# Density and Fermi velocity of crystals of space group I4/mmm: Calculated Values

This table covers 8 crystals of space group I4/mmm. Their density and Fermi velocity come from LDA calculations run in CP2K.

| crystal | density (g/cm³) | mean Fermi velocity (×10⁵ m/s) |
|---|---|---|
| NiAg2 | 10.7 | 4.8 |
| Al3Cu | 4.2 | 12.2 |
| Si2Ge | 4.5 | 14.1 |
| NiCu2 | 9.6 | 4.8 |
| YC2 | 4.8 | 9.8 |
| TiIn2 | 7.7 | 3.8 |
| TiGe2 | 6.6 | 4.6 |
| ZrAl3 | 4.3 | 6.0 |

Of all entries, NiAg2 reaches the highest density (10.7 g/cm³) and Al3Cu the lowest (4.2 g/cm³). Where the density is higher, the Fermi velocity is usually lower. The tendency fails for NiAg2 and TiIn2. Although NiAg2 has the higher density, 10.7 g/cm³ against 7.7 g/cm³, its Fermi velocity of 4.8 ×10⁵ m/s is higher than the 3.8 ×10⁵ m/s of TiIn2.